Table of change in volume per atom, density of states near the Fermi level, distance to the site's neighbours and substitution energy for indium-doped crystals

For 8 indium-doped crystals, the table gives the change in volume per atom, density of states near the Fermi level, distance to the site's neighbours and substitution energy as calculated with PBEsol in GPAW.

| crystal | crystal structure | defect | change in volume (%) | DOS within 0.4 eV of the Fermi level (states/eV per atom) | mean distance to neighbours (Å) | substitution energy (eV) |
|---|---|---|---|---|---|---|
| Cd3GeS4 | R3m | In-doped, cell of 32 atoms | 0.29 | 0.1 | 2.657 | -0.5 |
| Si3Pb | P-4m2 | In-doped, cell of 32 atoms | -0.48 | 0.2 | 2.551 | -0.2 |
| CdSnSe2 | P4/mmm | In-doped, cell of 32 atoms | 0.67 | 0.2 | 2.977 | 0.0 |
| Si3Ge4Sn | R3m | In-doped, cell of 32 atoms | -0.33 | 0.1 | 2.558 | 0.2 |
| MgAl2 | I4_1/amd | In-doped, +1.5% biaxial strain in the (001) plane, cell of 24 atoms | 1.43 | 0.4 | 2.826 | 0.3 |
| Ge7C | P3m1 | In-doped, cell of 32 atoms | 1.26 | 0.2 | 2.168 | 1.0 |
| Si4GeC | P3m1 | In-doped, −2% biaxial strain in the (0001) plane, cell of 24 atoms | 1.91 | 0.2 | 2.512 | 1.1 |
| Al3Pt2 | P-3m1 | In-doped, cell of 45 atoms | 1.08 | 0.2 | 2.676 | 1.3 |

The substitution energy of In-doped Al3Pt2, 1.3 eV, is the highest in the table, and that of In-doped Cd3GeS4, -0.5 eV, is the lowest. Where the substitution energy is higher, the change in volume per atom is mostly larger too. A counterexample is In-doped Al3Pt2, whose substitution energy of 1.3 eV is higher than the 0.3 eV of In-doped MgAl2, while its change in volume per atom, 1.08 %, is smaller than the 1.43 % found for In-doped MgAl2.